### A table of elastic constant C33, bulk modulus and elastic constant C11 for crystals that contain barium

The following table gives calculated values for the elastic constant C33, bulk modulus and elastic constant C11 of 10 crystals that contain barium. The calculations were carried out in UPET with PET-OMAD-S.

| crystal | C33 (GPa) | bulk modulus (GPa) | C11 (GPa) |
|---|---|---|---|
| K2Ba3Sr2Ca (R3m) | 16 | 8.03 | 14.8 |
| BaLaAl4 (P6/mmm) | 34 | 40.18 | 106.4 |
| BaGa2 (P4/nmm) | 34 | 24.10 | 44.1 |
| Ba2HgH6 (I4/mmm) | 45 | 33.57 | 70.2 |
| BaSe3 (P-42_1m) | 50 | 34.53 | 57.0 |
| RbBa2PCl2 (P-6m2) | 53 | 25.71 | 48.4 |
| BaSrPt2As2 (P-3m1) | 80 | 72.06 | 137.5 |
| BaGaCuP2 (I-4m2) | 92 | 61.28 | 129.4 |
| BaLaSi4 (P6/mmm) | 102 | 60.97 | 90.2 |
| BaTaS3 (P6_3/mmc) | 135 | 51.84 | 83.9 |

Among these crystals, the elastic constant C11 is highest for BaSrPt2As2 and lowest for K2Ba3Sr2Ca, with values of 137.5 GPa and 14.8 GPa respectively. In most cases, a crystal whose bulk modulus is higher also has an elastic constant C11 that is higher. The trend does not hold for BaSe3 and Ba2HgH6. Although the bulk modulus of BaSe3 is higher (34.53 GPa compared with 33.57 GPa), its elastic constant C11 of 57.0 GPa is lower than the 70.2 GPa of Ba2HgH6.